This section records the ionisation energy, electron affinity and band gap calculated for 9 sheets that contain tin. All values came from PBEsol calculations carried out in GPAW.

```
crystal     ionisation energy (eV)  electron affinity (eV)  band gap (eV)
HfSn3Se2S6                   6.376                   5.853            0.5
GeSnS4                       6.475                   5.540            0.9
ZrSnO4                       8.022                   5.359            2.7
HfSnO4                       8.107                   5.295            2.8
Pt2SnS6                      6.118                   4.671            1.4
Hf2SnO6                      8.062                   4.606            3.5
Pt4SnSe10                    5.425                   4.453            1.0
Pt2SnTe6                     4.676                   4.375            0.3
Si3Ge2SnP6                   5.643                   4.160            1.5
```

The largest band gap in the table was that of Hf2SnO6 (3.5 eV), and the smallest was that of Pt2SnTe6 (0.3 eV). The band gap and the ionisation energy generally rose together: a larger band gap mostly went with a higher ionisation energy. One exception was Si3Ge2SnP6, whose band gap of 1.5 eV was larger than the 0.9 eV of GeSnS4, while its ionisation energy, 5.643 eV, was lower than that of GeSnS4, 6.475 eV. For the 3 crystals in the table that contain oxygen, the band gap averaged 3.0 eV. The remaining crystals averaged 0.9 eV.